Band gap and surface energy of films that contain aluminium

We consider 12 films that contain aluminium. Their band gap and surface energy were calculated at the PBE level with Quantum ESPRESSO 7.5 and are listed in the table.

| crystal | crystal structure | film | band gap (eV) | surface energy (J/m²) |
|---|---|---|---|---|
| YScAlN3(11-20) | P3m1 | 6.4 Å | 1.40 | 1.751 |
| Al2InN3(110) | Cmc2_1 | 14.7 Å | 1.64 | 1.779 |
| TiAlNi2(110) | Heusler | 6.3 Å | 0.00 | 1.798 |
| AlGaB2N4(11-20) | P3m1 | 4.3 Å | 1.56 | 1.133 |
| MgAl(10-10) | R-3m | 6.2 Å | 0.00 | 0.739 |
| Al3Ga3Sb3As2P(10-10) | P31m | 6.3 Å | 0.41 | 0.488 |
| InAlN2(11-20) | R3m | 5.0 Å | 0.46 | 1.507 |
| Al3NiRu(110) | I4mm | 4.4 Å | 0.00 | 1.621 |
| LaAl2BiO6(100) | I-42m | 5.4 Å | 3.35 | 0.869 |
| Li2AlPd(110) | F-43m | 4.3 Å | 0.00 | 0.849 |
| Al3CuAg(11-20) | P3m1 | 6.4 Å | 0.00 | 0.816 |
| Al5GaAs4P2(010) | Cm | 18.0 Å | 0.99 | 0.801 |

Sorting the crystals by band gap does not bring any clear order into their surface energies. Among these crystals, TiAlNi2(110) has the highest surface energy, 1.798 J/m², and Al3Ga3Sb3As2P(10-10) the lowest, 0.488 J/m².